Calculated values of the Young's modulus, bulk modulus and density for 12 crystals that contain nitrogen are summarized below. The calculations used MACE-MPA-0 as implemented in MACE 0.3.16. The column for the mean atomic mass is derived from the formula rather than from the calculations.

\begin{tabular}{lrrrrr}
\hline
crystal & structure & Young's modulus (GPa) & bulk modulus (GPa) & density (g/cm³) & mean atomic mass (u) \\
\hline
Hf5NbC3N3 & P3m1 & 417.4 & 269 & 12.44 & 89 \\
Zr5TiV2C4N4 & P2/m & 381.3 & 264 & 6.51 & 44 \\
Nb4VC2N3 & P-6m2 & 370.6 & 356 & 7.50 & 49 \\
ZrNbWN3 & I4mm & 289.0 & 335 & 9.92 & 68 \\
Y2Sc2InN5 & P1 & 288.2 & 173 & 5.73 & 45 \\
Sc5PN4 & R-3m & 282.3 & 163 & 4.08 & 31 \\
Hf4CS2N & P312 & 252.1 & 171 & 11.34 & 101 \\
B6AsP2N3 & P31m & 238.9 & 200 & 3.61 & 20 \\
TaNb2CN2 & P-3m1 & 238.7 & 336 & 10.12 & 68 \\
HfIn3N4 & Pm-3m & 182.9 & 160 & 9.31 & 72 \\
MgGeAsN & P3m1 & 95.2 & 81 & 4.24 & 46 \\
Ti2SN2 & Cmc2\_1 & 40.5 & 21 & 2.80 & 31 \\
\hline
\end{tabular}

The highest bulk modulus in the table belongs to Nb4VC2N3 (356 GPa), and the lowest to Ti2SN2 (21 GPa). As a rule, though not without exceptions, the crystals with the higher bulk moduli also show the higher Young's moduli. TaNb2CN2 runs against this trend. Its bulk modulus is higher than that of Y2Sc2InN5 (336 GPa against 173 GPa), yet its Young's modulus is lower (238.7 GPa against 288.2 GPa). A mean bulk modulus of 324 GPa is found for the 4 crystals that contain niobium, compared with 154 GPa for the rest.